This table reports the band gaps of 18 crystals that contain magnesium, calculated with LDA using GPAW 26.7.0. All crystal structures were relaxed beforehand with r2SCAN. Unlike the other columns, the mean atomic mass comes from the formula alone, not from the calculations.

```
crystal        structure  band gap (eV)  mean atomic mass (u)
MgCd4HgS6             Cm          0.854                  72.2
Ca2Mg4Bi3As         P3m1          0.416                  87.9
MgZn2Se2S           Imm2          1.547                  57.5
MgZn3O4             P3m1          1.155                  35.6
Mg2BeCd2HgTe6         Pm          0.940                 104.1
MgAg2GeSe4         I-42m          0.000                  78.6
Mg10TlPb              C2          0.000                  54.6
MgSiP2             I-42d          1.273                  28.6
Mg2SeS              R-3m          1.795                  39.9
SrMgTe2             R-3m          1.632                  91.8
MgMn6Ge5Sn         P-6m2          0.000                  64.3
MgCd2S3           P6_3mc          1.371                  57.6
Mg5Pb                R32          0.000                  54.8
MgCdSi2P4            I-4          1.416                  39.6
MgAs2O6          P-42_1m          0.296                  30.0
MgZn2CdSeS3           Cm          1.531                  55.3
Mg2Co3Ni3C2         P4mm          0.000                  42.6
MgSi2GeN4            I-4          0.000                  26.1
```

The 3 crystals that contain germanium have a mean band gap of 0.000 eV, compared with 0.948 eV for the rest. Comparing the band gap with the mean atomic mass across the table reveals no systematic trend.